For 20 crystals of space group I4/mmm I computed the Sommerfeld coefficient and maximum instantaneous d-shell moment with PBEsol+DMFT in w2dynamics 1.1.5 on the bands of Quantum ESPRESSO 7.5, and the results are collected in the table below. Before these calculations, all structures had been relaxed with r2SCAN. The DMFT results are for the paramagnetic state at 600 K.

```json
[
  {"crystal": "Ti4CN2", "Sommerfeld coefficient γ (mJ/(K²·mol of atoms))": 1.9, "max. instantaneous moment of a d shell (μB)": 1.553},
  {"crystal": "Al4Co2RhRu", "Sommerfeld coefficient γ (mJ/(K²·mol of atoms))": 0.7, "max. instantaneous moment of a d shell (μB)": 1.344},
  {"crystal": "CoGe2", "Sommerfeld coefficient γ (mJ/(K²·mol of atoms))": 1.6, "max. instantaneous moment of a d shell (μB)": 1.402},
  {"crystal": "Cr2Al", "Sommerfeld coefficient γ (mJ/(K²·mol of atoms))": 3.3, "max. instantaneous moment of a d shell (μB)": 1.950},
  {"crystal": "ZrTiGe", "Sommerfeld coefficient γ (mJ/(K²·mol of atoms))": 1.6, "max. instantaneous moment of a d shell (μB)": 1.634},
  {"crystal": "HfRu2Si2", "Sommerfeld coefficient γ (mJ/(K²·mol of atoms))": 0.8, "max. instantaneous moment of a d shell (μB)": 1.411},
  {"crystal": "VGe2", "Sommerfeld coefficient γ (mJ/(K²·mol of atoms))": 1.2, "max. instantaneous moment of a d shell (μB)": 1.903},
  {"crystal": "Zn2Ni5Cu", "Sommerfeld coefficient γ (mJ/(K²·mol of atoms))": 5.4, "max. instantaneous moment of a d shell (μB)": 0.999},
  {"crystal": "CaNi2Ge2", "Sommerfeld coefficient γ (mJ/(K²·mol of atoms))": 1.6, "max. instantaneous moment of a d shell (μB)": 0.978},
  {"crystal": "NbAl5Pt2", "Sommerfeld coefficient γ (mJ/(K²·mol of atoms))": 1.2, "max. instantaneous moment of a d shell (μB)": 1.723},
  {"crystal": "TaVGe", "Sommerfeld coefficient γ (mJ/(K²·mol of atoms))": 3.6, "max. instantaneous moment of a d shell (μB)": 2.124},
  {"crystal": "CuRh2", "Sommerfeld coefficient γ (mJ/(K²·mol of atoms))": 4.5, "max. instantaneous moment of a d shell (μB)": 1.286},
  {"crystal": "InCuPd2", "Sommerfeld coefficient γ (mJ/(K²·mol of atoms))": 0.6, "max. instantaneous moment of a d shell (μB)": 0.656},
  {"crystal": "Nb2Ru", "Sommerfeld coefficient γ (mJ/(K²·mol of atoms))": 2.7, "max. instantaneous moment of a d shell (μB)": 1.728},
  {"crystal": "Ta3Nb2", "Sommerfeld coefficient γ (mJ/(K²·mol of atoms))": 3.4, "max. instantaneous moment of a d shell (μB)": 1.737},
  {"crystal": "Al2CoNi5", "Sommerfeld coefficient γ (mJ/(K²·mol of atoms))": 8.2, "max. instantaneous moment of a d shell (μB)": 1.555},
  {"crystal": "PdPt3", "Sommerfeld coefficient γ (mJ/(K²·mol of atoms))": 4.7, "max. instantaneous moment of a d shell (μB)": 0.788},
  {"crystal": "Ni4AgSn2Sb", "Sommerfeld coefficient γ (mJ/(K²·mol of atoms))": 1.7, "max. instantaneous moment of a d shell (μB)": 0.942},
  {"crystal": "TaNbGe", "Sommerfeld coefficient γ (mJ/(K²·mol of atoms))": 1.4, "max. instantaneous moment of a d shell (μB)": 1.742},
  {"crystal": "CoCu8", "Sommerfeld coefficient γ (mJ/(K²·mol of atoms))": 5.5, "max. instantaneous moment of a d shell (μB)": 1.682}
]
```

There is no obvious connection between the Sommerfeld coefficient and the maximum instantaneous d-shell moment across these crystals. Of all the entries, TaVGe shows the largest maximum instantaneous d-shell moment (2.124 μB) and InCuPd2 the smallest (0.656 μB).